For 15 crystals that contain vanadium the density, density of states near the Fermi level, mean nearest-neighbour distance and formation energy were computed with r2SCAN, using VASP, and the results are listed below.

| crystal | density (g/cm³) | DOS within 0.2 eV of the Fermi level (states/eV per atom) | mean nearest-neighbour distance (Å) | formation energy (eV/atom) |
|---|---|---|---|---|
| TaVS5 (I4mm) | 2.96 | 0.553 | 2.227 | −0.513 |
| ZrNbV2Si4 (Pmm2) | 5.46 | 0.613 | 2.515 | −0.350 |
| TiVCN (R3m) | 5.58 | 0.412 | 2.085 | −1.230 |
| Ti3V2N5 (Immm) | 5.71 | 0.633 | 2.083 | −1.657 |
| NbV3SiC3 (Immm) | 5.83 | 0.671 | 2.099 | −0.078 |
| V6BC3 (Amm2) | 6.29 | 0.486 | 2.089 | −0.564 |
| TiVMoN3 (Imm2) | 6.93 | 0.609 | 2.066 | −1.129 |
| TiVNiGe (Pmn2_1) | 6.99 | 0.921 | 2.495 | −0.343 |
| V3Co (Pm-3n) | 7.13 | 0.651 | 2.378 | −0.166 |
| TaVSi2As2 (P4mm) | 7.98 | 0.226 | 2.561 | −0.494 |
| HfVSi (P4/nmm) | 9.01 | 0.405 | 2.592 | −0.784 |
| V6PdPt (P4/mmm) | 9.20 | 1.175 | 2.615 | −0.194 |
| V3Pb (P6_3/mmc) | 9.29 | 1.158 | 2.594 | 0.159 |
| VWCS (R3m) | 9.40 | 0.698 | 2.194 | −0.392 |
| Ta2NbV2C5 (Imm2) | 9.87 | 0.428 | 2.140 | −0.628 |

The formation energy and the density of states near the Fermi level broadly move together here. A higher formation energy usually means a higher density of states near the Fermi level, though not in every case. The trend does not hold everywhere. TaVSi2As2 has a higher formation energy than Ti3V2N5 (−0.494 eV/atom vs. −1.657 eV/atom), and still its density of states near the Fermi level (0.226 states/eV per atom) is lower than that of Ti3V2N5 (0.633 states/eV per atom). V6PdPt has the highest density of states near the Fermi level, at 1.175 states/eV per atom, while TaVSi2As2 has the lowest, at 0.226 states/eV per atom.